Crystals of space group I-4m2: Young's modulus and transverse speed of sound

Calculations with PBEsol in VASP provide the Young's modulus and transverse speed of sound of the 12 crystals of space group I-4m2 gathered in the table below.

\begin{tabular}{lrr}
\hline
crystal & Young's modulus (GPa) & transverse speed of sound (km/s) \\
\hline
Al3AsP2 & 111 & 3.92 \\
In2BSb2As & 68 & 2.10 \\
Al2InSb2As & 70 & 2.41 \\
LaLuV2O8 & 117 & 2.82 \\
Ga2InSb2As & 69 & 2.21 \\
Sc2AlN3 & 144 & 3.95 \\
SnSiO4 & 189 & 3.69 \\
Cd2HgSe3 & 41 & 1.52 \\
MgHg2SeS2 & 43 & 1.59 \\
Ga3Sb2As & 83 & 2.45 \\
NbAl2Ru & 152 & 2.85 \\
Cd5TeSe4 & 41 & 1.62 \\
\hline
\end{tabular}

Comparing the Young's modulus with the transverse speed of sound, one finds that the two mostly rise together, a higher Young's modulus going with a higher transverse speed of sound in most of the table. Compare SnSiO4 and Sc2AlN3. Although the Young's modulus of SnSiO4 is higher (189 GPa against 144 GPa), its transverse speed of sound (3.69 km/s) is lower than the 3.95 km/s of Sc2AlN3. NbAl2Ru and Al3AsP2 form another such case. The Young's modulus of NbAl2Ru (152 GPa) is higher than that of Al3AsP2 (111 GPa), and still the transverse speed of sound of NbAl2Ru is lower, at 2.85 km/s compared with 3.92 km/s. A mean Young's modulus of 42 GPa is found for the 3 crystals that contain selenium, and of 111 GPa for the rest.